## Calculated surface energy and mean nearest-neighbour distance of films with (110) faces

Calculations with PET-OMat-S in UPET 0.3.1 provided the surface energy and mean nearest-neighbour distance of the 8 films with (110) faces listed here.

```
crystal	crystal structure	film	surface energy (J/m²)	mean nearest-neighbour distance (Å)
K3GaP2(110)	C2/c	7.3 Å	0.190	2.6940
TiRe2Mo(110)	Heusler	8.8 Å	2.915	2.6267
HfTiSi2Ge2(110)	F222	8.6 Å	1.724	2.5883
Fe2CoPd(110)	P4/mmm	5.7 Å	1.996	2.4692
VNiPt(110)	Imm2	4.3 Å	1.963	2.4180
TaNiSi(110)	half-Heusler	6.0 Å	1.837	2.3929
HfC(110)	rock salt	9.9 Å	3.321	2.2137
LaC2(110)	I4/mmm	14.0 Å	0.500	1.7449
```

The largest mean nearest-neighbour distance belongs to K3GaP2(110) (2.6940 Å). The smallest belongs to LaC2(110) (1.7449 Å). For these crystals, the mean nearest-neighbour distance and the surface energy appear unrelated.